Calculated formation energy, mean nearest-neighbour distance and density: crystals that contain tin

Calculated formation energy, mean nearest-neighbour distance and density are given here for 10 crystals that contain tin. The method is PET-OMat-S, and the program is UPET 0.3.1.

```
crystal	formation energy (eV/atom)	mean nearest-neighbour distance (Å)	density (g/cm³)
Li2MgSn (Heusler)	-0.339	2.884	3.53
Si5GeSn2 (Pm)	0.094	2.423	3.86
Si3Sn2 (R3m)	0.162	2.540	4.06
Ag3SnP7 (P2_1/m)	-0.063	2.329	4.83
LiGa2Sn (Heusler)	-0.090	3.013	5.23
Si2Sn3C3 (P3m1)	0.607	2.080	5.27
Sn3SeS2 (Immm)	-0.423	2.928	5.33
LiSnBi (half-Heusler)	-0.103	3.161	5.72
LaPdSn (P-62m)	-0.943	2.979	8.28
InCu2AuSn2 (I4mm)	-0.030	2.746	9.33
```

Of the crystals in the table, Si2Sn3C3 has the highest formation energy, at 0.607 eV/atom. The lowest formation energy belongs to LaPdSn, at −0.943 eV/atom. Crystals with a larger mean nearest-neighbour distance mostly have a lower formation energy. The rule has exceptions. One exception is Si3Sn2. Its mean nearest-neighbour distance of 2.540 Å exceeds the 2.329 Å of Ag3SnP7. Its formation energy, 0.162 eV/atom, is nevertheless higher than the −0.063 eV/atom of Ag3SnP7. The mean nearest-neighbour distance hardly separates LiGa2Sn (3.013 Å) from LaPdSn (2.979 Å). The formation energy does, at −0.090 eV/atom against −0.943 eV/atom.